This table holds calculated values of maximum atomic spin moment and gap between filled and empty levels for 12 point defects in crystals that contain oxygen. The calculations used r2SCAN+D3(BJ)-ATM and were run in the unnamed code. Structures used here come from earlier relaxations with PBE.

```
crystal      crystal structure                                      defect  max. spin moment of an atom (μB)  gap between filled and empty levels (eV)
Zn2Al3InO8                  Cm                  Au-doped, cell of 28 atoms                               0.3                                     0.542
YTaO4                     P2_1                   N-doped, cell of 24 atoms                               0.6                                     1.483
LaHf2AgO6               Pmn2_1                   N-doped, cell of 40 atoms                               0.4                                     0.885
TaNbAl2N4O2                 P1  Al vacancy (site 1 of 2), cell of 29 atoms                               0.6                                     0.000
NaNbO3                     R3c                   P-doped, cell of 30 atoms                               0.4                                     0.252
TiO2                    P3_121            H interstitial, cell of 28 atoms                               0.2                                     0.000
Al2O3                     C2/m            F interstitial, cell of 31 atoms                               0.3                                     0.000
AlGaCu2O4                P-3m1                Ga vacancy, cell of 31 atoms                               0.2                                     0.000
LaPO4                 I4_1/amd                  Cl-doped, cell of 36 atoms                               0.1                                     1.974
Li2PdO2                   Immm                                     6.25% N                               0.4                                     0.947
HfO2                    P2_1/c                Hf vacancy, cell of 23 atoms                               0.8                                     0.000
Mg2TiGeO6                   R3                   F-doped, cell of 40 atoms                               0.4                                     0.151
```

We find no clear link between the gap between filled and empty levels and the maximum atomic spin moment for this set of crystals.